Each row gives effective electron mass and effective hole mass for one of 13 crystals of space group P3m1. The numbers were calculated with LDA (VWN), using FLEUR. The geometries come from an earlier relaxation with PBEsol.

| crystal | electron mass (mₑ) | hole mass (mₑ) |
|---|---|---|
| ScAl2N3 | 1.106 | 1.724 |
| ScAlInN3 | 0.520 | 0.706 |
| ScAlGaN3 | 0.462 | 0.679 |
| Sc3Al2InN6 | 0.393 | 0.551 |
| YAlO3 | 0.386 | 1.301 |
| Al2CS | 0.379 | 0.539 |
| Al2InP3 | 0.344 | 0.287 |
| ZnPbSe2 | 0.340 | 0.431 |
| BeCd2S3 | 0.170 | 0.381 |
| MgZnSeS | 0.163 | 0.488 |
| MgCd2S3 | 0.152 | 0.374 |
| Zn5HgS6 | 0.136 | 0.464 |
| AlGa2As3 | 0.038 | 0.105 |

Of all entries, ScAl2N3 has the largest effective electron mass, 1.106 mₑ. AlGa2As3 has the smallest one, 0.038 mₑ. Where the effective hole mass is larger, the effective electron mass is usually larger too. The tendency does not hold for Zn5HgS6 compared with Al2InP3. Zn5HgS6 has the larger effective hole mass, 0.464 mₑ against 0.287 mₑ. Its effective electron mass of 0.136 mₑ is still smaller than the 0.344 mₑ of Al2InP3. The 4 crystals that contain scandium have a mean effective electron mass of 0.620 mₑ. The others average 0.234 mₑ.